**Results: density of states near the Fermi level and net spin moment per atom of single layers**

Calculated values of density of states near the Fermi level and net spin moment per atom are given for 6 single layers. All calculations were carried out in FLEUR at the LDA (VWN) level. The crystal structures used here had previously been relaxed with PBE.

| crystal | DOS within 0.2 eV of the Fermi level (states/eV per atom) | net moment per atom (μB) |
|---|---|---|
| ZrTaMoS6 | 0.66 | 0.0 |
| ZrTaMoSe6 | 0.61 | 0.0 |
| ZrTaMoTe6 | 0.63 | 0.0 |
| VO2 | 0.68 | 0.2 |
| NiBi2Te2S2 | 0.69 | 0.2 |
| VS2 | 0.75 | 0.2 |

When the crystals are compared in pairs, the one with the larger net spin moment per atom usually also has the higher density of states near the Fermi level. The densities of states near the Fermi level range from 0.61 states/eV per atom for ZrTaMoSe6 to 0.75 states/eV per atom for VS2. For the subset of 3 crystals that contain molybdenum, the average density of states near the Fermi level amounts to 0.63 states/eV per atom, whereas the other crystals average 0.71 states/eV per atom.